### Sheets that contain zirconium: calculated electron affinity and ionisation energy

The values in this table were calculated, not taken from elsewhere: electron affinity and ionisation energy for 7 sheets that contain zirconium, from PBEsol runs in GPAW.

```
crystal	electron affinity (eV)	ionisation energy (eV)
ZrHf2PtS8	5.41	6.212
Zr2Hf2Se3S5	5.28	5.887
ZrHfP2Cl2	4.70	5.839
Zr8Te3Se5S8	5.11	5.155
ZrTe2O8	6.16	9.057
ZrHfSe3S	5.26	5.620
ZrHf3Se7S	5.14	5.524
```

There was a general tendency for a higher ionisation energy to go with a larger electron affinity. One exception was ZrHfP2Cl2: its ionisation energy was higher than that of ZrHf3Se7S (5.839 eV against 5.524 eV), yet its electron affinity was smaller (4.70 eV against 5.14 eV). For the 4 crystals that contain selenium, the ionisation energy averaged 5.546 eV, compared with 7.036 eV for the remaining ones.